We calculated the volume per atom and maximum zone-centre phonon frequency without LO shift of 9 crystals that contain magnesium with PBEsol, running the calculations in VASP 6.6.1. The table gathers the results.

| crystal | structure | volume per atom (Å³) | max. phonon at Γ, no LO shift (cm⁻¹) |
|---|---|---|---|
| MgZn | CsCl type | 17.3 | 215.27 |
| MgHgSb | half-Heusler | 26.2 | 142.43 |
| SrMgSe2 | P4/mmm | 25.7 | 207.57 |
| CaMgAsCl | Pmm2 | 23.6 | 332.71 |
| Mg3CdF8 | C2/m | 11.9 | 500.14 |
| MgGePN | P3m1 | 16.7 | 700.23 |
| Mg2PCl | R3m | 24.8 | 395.33 |
| Mg3Se2S | P3m1 | 24.9 | 357.54 |
| LuMg2 | cubic Laves | 24.2 | 364.61 |

There is a tendency here, though not a strict law. A larger volume per atom generally goes with a lower maximum zone-centre phonon frequency without LO shift. The trend breaks for Mg2PCl and MgZn: Mg2PCl has a larger volume per atom (24.8 Å³, against 17.3 Å³ for MgZn), but the maximum zone-centre phonon frequency without LO shift of Mg2PCl is higher, at 395.33 cm⁻¹ against 215.27 cm⁻¹. The largest volume per atom belongs to MgHgSb (26.2 Å³), the smallest to Mg3CdF8 (11.9 Å³).